# Computed maximum atomic spin moment and work function of selected films that contain aluminium

The table lists the maximum atomic spin moment and work function of 6 films that contain aluminium, calculated with LDA in VASP. Structural relaxation had been carried out beforehand with PBEsol.

```
crystal       crystal structure                     film  max. spin moment of an atom (μB)  work function (eV)
Al2CoRu(110)             P4/mmm                    6.2 Å                               0.4                5.05
AlFe(110)             CsCl type                    6.0 Å                               1.5                5.02
TaMn2Al(110)            Heusler                    8.4 Å                               2.0                4.90
AlCoPt(100)                I4mm                    4.1 Å                               1.7                4.76
Al3Fe4(001)                   –  10 Å, Al at the surface                               1.9                3.87
Al3Fe2(001)              I4/mmm                    7.1 Å                               0.0                3.41
```

Comparing the work function with the maximum atomic spin moment for these crystals gives no clear relation. With 2.0 μB, TaMn2Al(110) has the largest maximum atomic spin moment in the table, while Al3Fe2(001) has the smallest, 0.0 μB.